Films that contain zinc: ionisation energy, minimum direct gap and electron affinity

The table lists the ionisation energy, minimum direct gap and electron affinity of 10 films that contain zinc, calculated with RPBE in SIESTA. Geometries come from an earlier relaxation with PBEsol.

```json
[
  {"crystal": "BaZnF4(110)", "crystal structure": "Cmc2_1", "film": "12.1 Å", "ionisation energy (eV)": 5.919, "minimum direct gap (eV)": 5.32, "electron affinity (eV)": 0.615},
  {"crystal": "MgZn3S4(11-20)", "crystal structure": "P3m1", "film": "5.7 Å", "ionisation energy (eV)": 6.137, "minimum direct gap (eV)": 3.41, "electron affinity (eV)": 2.725},
  {"crystal": "Ti3Zn2O8(0001)", "crystal structure": "R-3m", "film": "9.4 Å", "ionisation energy (eV)": 6.536, "minimum direct gap (eV)": 2.62, "electron affinity (eV)": 4.017},
  {"crystal": "MgZn3O4(010)", "crystal structure": "Cm", "film": "6.5 Å", "ionisation energy (eV)": 5.459, "minimum direct gap (eV)": 2.14, "electron affinity (eV)": 3.331},
  {"crystal": "ZnCdHgTe3(100)", "crystal structure": "Imm2", "film": "4.5 Å", "ionisation energy (eV)": 5.053, "minimum direct gap (eV)": 2.07, "electron affinity (eV)": 2.987},
  {"crystal": "ZnHgSeS(11-20)", "crystal structure": "P3m1", "film": "6.1 Å", "ionisation energy (eV)": 5.765, "minimum direct gap (eV)": 1.97, "electron affinity (eV)": 3.794},
  {"crystal": "ZnGeN2(010)", "crystal structure": "P2_1/c", "film": "12.7 Å", "ionisation energy (eV)": 5.642, "minimum direct gap (eV)": 1.69, "electron affinity (eV)": 3.955},
  {"crystal": "ZnHg4Se5(11-20)", "crystal structure": "R3m", "film": "6.4 Å", "ionisation energy (eV)": 5.106, "minimum direct gap (eV)": 1.33, "electron affinity (eV)": 3.775},
  {"crystal": "ZnSnN2(11-20)", "crystal structure": "P3m1", "film": "5.1 Å", "ionisation energy (eV)": 4.982, "minimum direct gap (eV)": 0.36, "electron affinity (eV)": 4.674},
  {"crystal": "NaZnSb(100)", "crystal structure": "P4/nmm", "film": "11.0 Å", "ionisation energy (eV)": 3.225, "minimum direct gap (eV)": 0.17, "electron affinity (eV)": 3.058}
]
```

In most cases, the minimum direct gap is larger where the ionisation energy is higher. Ti3Zn2O8(0001) has a higher ionisation energy than BaZnF4(110) (6.536 eV against 5.919 eV). Its minimum direct gap is nevertheless smaller: 2.62 eV against 5.32 eV. The highest ionisation energy belongs to Ti3Zn2O8(0001), at 6.536 eV. The lowest ionisation energy belongs to NaZnSb(100), at 3.225 eV.